### Table of volume per atom, formation energy, density and minimum direct gap for crystals of space group P-4m2

The table lists the volume per atom, formation energy, density and minimum direct gap of 8 crystals of space group P-4m2, calculated with PBE in Quantum ESPRESSO.

```
crystal,volume per atom (Å³),formation energy (eV/atom),density (g/cm³),minimum direct gap (eV)
Zr3TiO8,11.210,-3.243,5.5,2.318
LuNbO4,11.236,-2.997,8.2,2.127
ZrSnO4,11.812,-2.394,6.4,1.847
LuNbN2F2,12.111,-2.224,7.6,1.960
LuSbN2F2,12.886,-1.582,7.8,0.485
Hf3TiS8,20.014,-1.213,5.8,0.377
ScAlAs2,26.163,-0.618,3.5,1.265
Al2SbP,25.142,-0.331,3.4,0.631
```

The volume per atom ranges from 11.210 Å³ for Zr3TiO8 to 26.163 Å³ for ScAlAs2. As a rule, where the volume per atom is larger, the formation energy is higher too. Compare ScAlAs2 with Al2SbP: volume per atom 26.163 Å³ against 25.142 Å³, formation energy -0.618 eV/atom against -0.331 eV/atom. The volume per atom of ScAlAs2 is larger, and still its formation energy is lower. For the 3 crystals that contain oxygen, the mean volume per atom is 11.419 Å³. For the rest it is 19.263 Å³.